The following table gathers the Fermi velocity and volume per atom of 7 crystals of two elements. All values come from calculations with BEEF-vdW, carried out in VASP.

| crystal | mean Fermi velocity (×10⁵ m/s) | volume per atom (Å³) |
|---|---|---|
| Ti3Sn (Cu3Au type) | 1.941 | 18.1 |
| Ta2Ru (I4/mmm) | 3.674 | 16.8 |
| TiCu2 (P6/mmm) | 3.720 | 13.6 |
| SiTe2 (CdI2 type) | 5.133 | 29.4 |
| MoC (WC type) | 5.486 | 10.4 |
| VCu2 (Immm) | 2.532 | 12.6 |
| PbTe (CsCl type) | 5.414 | 33.0 |

Of the crystals in the table, MoC has the highest Fermi velocity, 5.486 ×10⁵ m/s, and Ti3Sn the lowest, 1.941 ×10⁵ m/s. Comparing the volume per atom with the Fermi velocity, we find no clear pattern connecting the two for these crystals.